For 16 crystals that contain caesium, the formation energy, effective hole mass and band gap have been calculated with PBEsol, using VASP 6.6.1. The results are collected in the table below. It should be stated that the mean atomic mass follows from the formula alone and is not a calculated quantity.

```
crystal       structure  mean atomic mass (u)  formation energy (eV/atom)  hole mass (mₑ)  band gap (eV)
CsCuCl3          C222_1                 60.56                       -1.20            2.16            0.4
CsNaSn2Cl6       P4/mmm                 60.60                       -1.33            0.06            0.5
CsRbGe2Cl6       P4/mmm                 57.63                       -1.36            0.06            0.6
Cs2CdPbI6         Fm-3m                134.68                       -1.14            0.47            1.0
CsPbIBr2           Imma                125.36                       -1.32            0.13            1.3
CsK3S6               Cm                 44.26                       -0.84            2.69            1.3
CsRbPb2Cl6       P4/mmm                 84.55                       -1.51            0.18            1.8
CsKPb2Cl6        P4/mmm                 79.91                       -1.49            0.18            1.8
CsNaPb2Cl6       P4/mmm                 78.30                       -1.38            0.18            1.9
CsAg2Br3           Cmcm                 98.06                       -0.92            1.06            2.1
Cs4CaPb3Br12      Im-3m                107.61                       -1.58            0.26            2.3
Cs4Pb4Br11Cl         Pm                113.74                       -1.44            1.60            2.8
Cs2NbW2SbO12       C2/m                 57.79                       -2.27            1.74            2.9
Cs4MgAs2Cl12       R-3m                 59.54                       -1.55            1.84            3.1
CsP4F13             I-4                 27.99                       -2.42            3.81            4.6
CsKH2F4            I422                 31.25                       -2.31            2.92            6.5
```

- On the whole, formation energy and band gap move in opposite directions across the table, although individual crystals depart from this.
- This does not hold for CsAg2Br3 and CsRbGe2Cl6. The formation energy is -0.92 eV/atom for CsAg2Br3 and -1.36 eV/atom for CsRbGe2Cl6, while the band gap is 2.1 eV and 0.6 eV, so the band gap of CsAg2Br3 is larger.
- Cs2NbW2SbO12 and CsKH2F4 have nearly the same formation energy (-2.27 eV/atom and -2.31 eV/atom) but clearly different values of band gap (2.9 eV and 6.5 eV).